Exercise: change in volume per atom and distance to the site's neighbours across iodine-doped crystals

Consider 9 iodine-doped crystals. For each of them, change in volume per atom and distance to the site's neighbours were calculated with CHGNet 0.3.0+D3(BJ), using the chgnet package, and the results are collected in the table.

```json
[
  {"crystal": "MgCd2Te2Se", "crystal structure": "P3m1", "defect": "I-doped, cell of 24 atoms", "change in volume (%)": 0.8, "mean distance to neighbours (Å)": 3.06},
  {"crystal": "HfS3", "crystal structure": "P2_1/m", "defect": "I-doped, cell of 32 atoms", "change in volume (%)": 2.6, "mean distance to neighbours (Å)": 2.97},
  {"crystal": "ZnCd2S3", "crystal structure": "Imm2", "defect": "I-doped, cell of 30 atoms", "change in volume (%)": 3.3, "mean distance to neighbours (Å)": 2.91},
  {"crystal": "ZrHf2S6", "crystal structure": "P-3m1", "defect": "I-doped, cell of 36 atoms", "change in volume (%)": 1.4, "mean distance to neighbours (Å)": 2.90},
  {"crystal": "WMoSe4", "crystal structure": "P-6m2", "defect": "I-doped, cell of 24 atoms", "change in volume (%)": 2.5, "mean distance to neighbours (Å)": 2.76},
  {"crystal": "WMoSe3S", "crystal structure": "P3m1", "defect": "I-doped, cell of 24 atoms", "change in volume (%)": 2.4, "mean distance to neighbours (Å)": 2.76},
  {"crystal": "Mo2SeS3", "crystal structure": "P-3m1", "defect": "I-doped, cell of 36 atoms", "change in volume (%)": 1.8, "mean distance to neighbours (Å)": 2.74},
  {"crystal": "Mo3TeSe4S", "crystal structure": "Cm", "defect": "I-doped, cell of 27 atoms", "change in volume (%)": 2.8, "mean distance to neighbours (Å)": 2.68},
  {"crystal": "AlS", "crystal structure": "P6_3mc", "defect": "I-doped, cell of 48 atoms", "change in volume (%)": 0.9, "mean distance to neighbours (Å)": 2.67}
]
```

Of all entries, I-doped MgCd2Te2Se shows the largest distance to the site's neighbours (3.06 Å), while I-doped AlS shows the smallest (2.67 Å). Plotted against each other, change in volume per atom and distance to the site's neighbours would show no clear trend in this table. The 4 crystals that contain molybdenum have a mean distance to the site's neighbours of 2.73 Å. The others average 2.90 Å.